# Point defects in crystals that contain tantalum compared by density of states near the Fermi level, distance to the site's neighbours and change in volume per atom

For 7 point defects in crystals that contain tantalum the table gives density of states near the Fermi level, distance to the site's neighbours and change in volume per atom. The numbers were calculated with PBEsol, run in VASP 6.6.1.

| crystal | crystal structure | defect | DOS within 0.4 eV of the Fermi level (states/eV per atom) | mean distance to neighbours (Å) | change in volume (%) |
|---|---|---|---|---|---|
| TaWMoN3 | P3m1 | Nb-doped, cell of 24 atoms | 0.462 | 2.21 | 0.0 |
| Ta2NbCN2 | Amm2 | 25% Zr | 0.335 | 2.24 | 2.6 |
| Ti2Ta2NbC5 | R3m | 20% B | 0.304 | 2.26 | 1.7 |
| Zr3Ta4C7 | C2/m | 7.14% P | 0.294 | 2.44 | 3.2 |
| TaCo2Ru | P4/mmm | Pd-doped, cell of 32 atoms | 1.035 | 2.63 | 0.2 |
| TiTa3NbC5 | R3m | 16.7% Pb | 0.276 | 2.65 | 5.4 |
| TaNbRu2 | P4/mmm | Zr-doped, cell of 32 atoms | 0.862 | 2.72 | 0.4 |

A higher density of states near the Fermi level usually comes with a smaller change in volume per atom here, with some exceptions. Take Ta2NbCN2 with 25% Zr and Ti2Ta2NbC5 with 20% B: the density of states near the Fermi level is higher for Ta2NbCN2 with 25% Zr (0.335 states/eV per atom against 0.304 states/eV per atom), but the change in volume per atom is larger (2.6 % against 1.7 %).